For 11 films with (001) faces we ran r2SCAN+D3(BJ)-ATM calculations in the unnamed code. The table shows the resulting ionisation energy and mean nearest-neighbour distance.

| crystal | crystal structure | film | ionisation energy (eV) | mean nearest-neighbour distance (Å) |
|---|---|---|---|---|
| YSc2N3(001) | Cmcm | 4.7 Å | 3.2 | 2.137 |
| ScN(001) | rock salt | 6.8 Å | 3.6 | 2.193 |
| Zr5Si5Se4O16(001) | – | 13 Å, Se at the surface | 5.0 | 1.810 |
| LaBiO4(001) | C2/c | 10.3 Å | 5.9 | 2.128 |
| LaScO3(001) | Pnma | 8.5 Å | 5.9 | 2.117 |
| ThGeO4(001) | I4_1/a | 14.3 Å | 7.0 | 1.864 |
| NbGaO4(001) | P2/c | 12.4 Å | 7.2 | 1.894 |
| TaAlO4(001) | C2/m | 12.3 Å | 7.2 | 1.859 |
| ScVO4(001) | I4_1/a | 10.6 Å | 8.1 | 1.784 |
| SiO2(001) | P4_2/mnm | 5.4 Å | 8.3 | 1.664 |
| Li2TiF6(001) | P4_2/mnm | 9.1 Å | 8.9 | 1.878 |

If you compare pairs of crystals, the one with the higher ionisation energy mostly has the smaller mean nearest-neighbour distance. Not every pair follows this. For NbGaO4(001) the ionisation energy is 7.2 eV and the mean nearest-neighbour distance is 1.894 Å. For Zr5Si5Se4O16(001) they are 5.0 eV and 1.810 Å. So the higher ionisation energy here comes with the larger mean nearest-neighbour distance. Likewise, Li2TiF6(001) and TaAlO4(001) do not follow the pattern. Although the ionisation energy of Li2TiF6(001) (8.9 eV) is higher than that of TaAlO4(001) (7.2 eV), the mean nearest-neighbour distance of Li2TiF6(001) (1.878 Å) is larger than that of TaAlO4(001) (1.859 Å). ScN(001) comes out on top in mean nearest-neighbour distance, at 2.193 Å, while SiO2(001) sits at the bottom with 1.664 Å.